Each row gives one of 13 crystals of two elements. The columns hold the maximum zone-centre phonon frequency without LO shift and mean nearest-neighbour distance, as calculated with PBEsol+D3 in GPAW 26.7.0.

```
crystal    structure  max. phonon at Γ, no LO shift (cm⁻¹)  mean nearest-neighbour distance (Å)
ZnF2          rutile                                526.13                                2.004
MgF2          rutile                                519.33                                1.979
MgO        rock salt                                410.44                                2.096
AlAs     zinc blende                                359.69                                2.449
ZnS      zinc blende                                292.79                                2.299
AlP        rock salt                                259.69                                2.507
ZnSe     zinc blende                                220.77                                2.414
InAs     zinc blende                                214.60                                2.616
InTe        P6_3/mmc                                210.73                                2.777
ZnTe     zinc blende                                190.58                                2.599
InP        rock salt                                184.19                                2.708
InAs       rock salt                                130.39                                2.802
InTe       rock salt                                 92.86                                3.053
```

The mean nearest-neighbour distance ranges from 1.979 Å for MgF2 to 3.053 Å for InTe (rock salt). In this table, the maximum zone-centre phonon frequency without LO shift tends to be lower where the mean nearest-neighbour distance is larger. Compare ZnF2 with MgF2. The mean nearest-neighbour distance of ZnF2 is larger, at 2.004 Å versus 1.979 Å. Its maximum zone-centre phonon frequency without LO shift, at 526.13 cm⁻¹ versus 519.33 cm⁻¹, is higher all the same. ZnS 2.299 Å, ZnSe 2.414 Å, ZnTe 2.599 Å: one element is replaced by the one below it in the same group. The mean nearest-neighbour distance goes up every time.